# Effective hole mass, minimum direct gap and volume per atom of crystals of space group Amm2

I ran 9 crystals of space group Amm2 through SIESTA 5.4.2 at the PBEsol level. The table gives their effective hole mass, minimum direct gap and volume per atom.

```
crystal    hole mass (mₑ)  minimum direct gap (eV)  volume per atom (Å³)
MgZn2CdO4             0.5                     0.74                 13.46
ScTaPb2O6             0.5                     2.58                 13.53
CaZr2PbO6             0.6                     3.15                 13.73
BaSrHf2O6             0.9                     2.96                 13.88
KScZr2O6              1.8                     3.70                 13.93
KLaZr2O6              1.4                     3.26                 13.97
CaZnCd2O4             0.4                     0.65                 15.30
SnH5CI3N2             0.1                     0.56                 20.61
Al4SbAs3              0.2                     0.76                 24.85
```

Crystals with a larger minimum direct gap mostly have a larger effective hole mass as well. It's a tendency, not a rule. CaZr2PbO6 and BaSrHf2O6 go against this. CaZr2PbO6 has the larger minimum direct gap of the two (3.15 eV against 2.96 eV), but its effective hole mass is smaller: 0.6 mₑ against 0.9 mₑ. Not all of these crystals may be possible to make. The calculations do not show that, and some exist only on paper.